## Calculated minimum direct gap, electron affinity and ionisation energy of films with (100) faces

This table gives calculated minimum direct gap, electron affinity and ionisation energy for 10 films with (100) faces. The calculations used PBEsol and were run in VASP. Structural relaxation preceded the calculations and was carried out with LDA.

```
crystal         crystal structure                    film  minimum direct gap (eV)  electron affinity (eV)  ionisation energy (eV)
HfO2(100)                       –  9 Å, Hf at the surface                     3.27                   1.763                    5.03
Zr2Hf3O10(100)                  –  9 Å, Zr at the surface                     3.03                   1.956                    4.98
ZrSi3O8(100)                 Cmmm                   8.9 Å                     1.98                   4.765                    6.74
Ga2InAs3(100)                Imm2                   4.1 Å                     1.65                   3.667                    5.16
Hf3Ti2O10(100)                  –  9 Å, Ti at the surface                     1.53                   4.278                    5.81
Si3Ge(100)                   C2/m        12.6 Å, H-capped                     0.85                   3.899                    4.62
Hf3Sn2O10(100)                  –  9 Å, Sn at the surface                     0.78                   4.893                    5.38
ScIn3Te4(100)               I-42m                   8.3 Å                     0.75                   4.452                    5.04
In3As2P(100)                   C2                  18.9 Å                     0.59                   4.330                    4.92
SiGeO4(100)                Pmn2_1                   4.1 Å                     0.53                   6.677                    7.20
```

As a rule, though with some exceptions, the minimum direct gap is smaller for crystals whose electron affinity is larger. Compared with Si3Ge(100), ZrSi3O8(100) has a larger electron affinity (4.765 eV versus 3.899 eV) but a larger minimum direct gap (1.98 eV versus 0.85 eV), contrary to the general pattern.